# Crystals that contain selenium: formation energy, density of states near the Fermi level and mean nearest-neighbour distance

The table gives calculated values for 7 crystals that contain selenium. It shows the formation energy, density of states near the Fermi level and mean nearest-neighbour distance. We used PBE+D3(BJ) in the unnamed plane-wave code for all of them.

| crystal | structure | formation energy (eV/atom) | DOS within 0.2 eV of the Fermi level (states/eV per atom) | mean nearest-neighbour distance (Å) |
|---|---|---|---|---|
| TaSeS | P2_1/m | -0.9707 | 0.5 | 2.5044 |
| LuNbSe4 | P-6m2 | -0.9001 | 1.1 | 2.6949 |
| HfPtSe4 | P-3m1 | -0.8414 | 0.1 | 2.5931 |
| TaWSe4 | P-6m2 | -0.6718 | 0.4 | 2.5635 |
| TaSnSeS3 | P3m1 | -0.6202 | 0.4 | 2.5603 |
| TaReSe3S | P3m1 | -0.5801 | 0.7 | 2.5099 |
| NbSnSe2S2 | P-6m2 | -0.5515 | 0.5 | 2.6064 |

LuNbSe4 has the highest density of states near the Fermi level in the table, at 1.1 states/eV per atom. HfPtSe4 has the lowest density of states near the Fermi level, at 0.1 states/eV per atom. The mean nearest-neighbour distance does not tell us much about the density of states near the Fermi level in this table. There is no clear pattern.

We cannot tell from these calculations whether every crystal here can be made. Some are only on paper.